### Sodium vacancies: outward shift of the neighbours and defect formation energy

For each of 8 sodium vacancies, outward shift of the neighbours and defect formation energy are given. These were obtained with PBEsol, run in the unnamed plane-wave code.

<table>
<tr><th>crystal</th><th>crystal structure</th><th>defect</th><th>mean outward shift of neighbours (Å)</th><th>defect formation energy (eV)</th></tr>
<tr><td>Na3Bi</td><td>Fm-3m</td><td>Na vacancy (next to 4 Bi and 4 Na), cell of 31 atoms</td><td>−0.48</td><td>0.2</td></tr>
<tr><td>Na6BiP</td><td>P-6m2</td><td>Na vacancy (3-fold site), cell of 23 atoms</td><td>−0.14</td><td>1.2</td></tr>
<tr><td>NaLiAl2Se4</td><td>C222_1</td><td>Na vacancy, cell of 31 atoms</td><td>−0.11</td><td>3.0</td></tr>
<tr><td>NaCrSe2</td><td>R-3m</td><td>Na vacancy, cell of 27 atoms</td><td>0.00</td><td>1.9</td></tr>
<tr><td>Na2PS3</td><td>C2/m</td><td>Na vacancy (site 2 of 2), cell of 35 atoms</td><td>0.01</td><td>3.1</td></tr>
<tr><td>Na3SbSe4</td><td>I-43m</td><td>Na vacancy, cell of 31 atoms</td><td>0.08</td><td>2.6</td></tr>
<tr><td>Na7Al3O8</td><td>P-1</td><td>Na vacancy (site 4 of 7), cell of 35 atoms</td><td>0.20</td><td>3.6</td></tr>
<tr><td>Na2BrF</td><td>R-3m</td><td>Na vacancy, cell of 51 atoms</td><td>0.31</td><td>3.3</td></tr>
</table>

A tendency is seen: as the outward shift of the neighbours rises, the defect formation energy mostly rises with it. The trend is not followed by the Na vacancy in NaCrSe2 and the Na vacancy in NaLiAl2Se4. The outward shift of the neighbours of the Na vacancy in NaCrSe2 is larger (0.00 Å, against −0.11 Å for the Na vacancy in NaLiAl2Se4), while the defect formation energy of the Na vacancy in NaCrSe2, at 1.9 eV, is lower than the 3.0 eV of the Na vacancy in NaLiAl2Se4. Of all entries, the Na vacancy in Na2BrF has the largest outward shift of the neighbours (0.31 Å) and the Na vacancy in Na3Bi the smallest (−0.48 Å). The defects are neutral. Their energies are for atoms exchanged with the pure elements.